### Crystals that contain zinc: band gap and effective electron mass

LDA calculations in VASP 6.6.1 give the band gap and effective electron mass of the 13 crystals that contain zinc listed here. The structures were relaxed beforehand with PBE.

```
crystal       structure  band gap (eV)  electron mass (mₑ)
Y3ZnTlP4          P-43m          0.959               0.671
MgZnF4          P-42_1m          4.412               0.499
HfZn2O4          spinel          2.417               0.328
ZnPbSeS             R3m          0.999               0.273
Zn2SiGeN4            Pc          2.419               0.249
Zn4Si2GeSnN8         P1          1.781               0.220
ScZn4InO7      P6_3/mmc          1.157               0.201
Zn2SiSnN4            Pc          1.230               0.183
MgZnSe2          P6_3mc          1.334               0.114
ZnCd4S5            Imm2          0.887               0.103
Zn2Cd3HgS6         P3m1          0.497               0.084
Zn5TeSe3S          Imm2          0.749               0.079
Zn2CdSe2S            Cm          0.738               0.079
```

The 3 crystals that contain cadmium have a mean effective electron mass of 0.089 mₑ, the others one of 0.282 mₑ. Band gap and effective electron mass tend to rise together, with a larger band gap mostly paired with a larger effective electron mass. Compare Zn4Si2GeSnN8 with Y3ZnTlP4: band gap 1.781 eV against 0.959 eV, effective electron mass 0.220 mₑ against 0.671 mₑ. The band gap of Zn4Si2GeSnN8 is larger, and still its effective electron mass is smaller. Likewise, MgZnSe2 combines a larger band gap than ZnPbSeS (1.334 eV against 0.999 eV) with a smaller effective electron mass (0.114 mₑ against 0.273 mₑ).